Calculated values of defect formation energy, outward shift of the neighbours and maximum shift of a host atom for point defects in crystals that contain nickel

The following table holds the defect formation energy, outward shift of the neighbours and maximum shift of a host atom of 9 point defects in crystals that contain nickel. Each value was obtained from a MACE-MPA-0 calculation in MACE.

| crystal | crystal structure | defect | defect formation energy (eV) | mean outward shift of neighbours (Å) | max. shift of a host atom (Å) |
|---|---|---|---|---|---|
| Co3NiSi8 | Cmmm | Si-on-Co antisite (site 2 of 2), cell of 24 atoms | 3.14 | 0.114 | 0.1 |
| Ni3PtSi4 | Pm | Si-on-Ni antisite (site 3 of 3), cell of 32 atoms | 2.36 | 0.049 | 0.2 |
| NiCuSi | half-Heusler | Cu vacancy, cell of 23 atoms | -0.63 | -0.666 | 1.0 |
| Ni3W2Si | P6_3/mmc | W vacancy, cell of 35 atoms | 2.65 | 0.002 | 0.1 |
| Co2NiS4 | spinel | S-on-Ni antisite, cell of 28 atoms | 2.46 | 0.223 | 0.2 |
| Ti2NiPtSi2 | Pmc2_1 | Ti-on-Pt antisite, cell of 24 atoms | 1.46 | -0.001 | 0.1 |
| CoNiSiGe | Pmn2_1 | Si-on-Ge antisite, cell of 32 atoms | -0.49 | -0.047 | 0.1 |
| VNiSi | half-Heusler | Ni vacancy, cell of 23 atoms | 0.88 | -0.165 | 0.4 |
| GaNi6Sn | P-6m2 | Ni vacancy (site 1 of 2), cell of 23 atoms | 0.94 | -0.016 | 0.1 |

As a rule, a larger outward shift of the neighbours goes with a higher defect formation energy, though the rule need not hold for every pair. One exception is the Si-on-Ni antisite in Ni3PtSi4. Its outward shift of the neighbours of 0.049 Å exceeds the 0.002 Å of the W vacancy in Ni3W2Si, but its defect formation energy (2.36 eV) is lower than that of the W vacancy in Ni3W2Si (2.65 eV). Of the crystals in the table, 3 contain cobalt. Their outward shift of the neighbours averages 0.097 Å, against -0.133 Å for the others. Of all crystals in the table, the S-on-Ni antisite in Co2NiS4 has the largest outward shift of the neighbours, at 0.223 Å. The smallest outward shift of the neighbours belongs to the Cu vacancy in NiCuSi, at -0.666 Å.

The defects are taken as neutral. Any atom added or removed is exchanged with its pure element.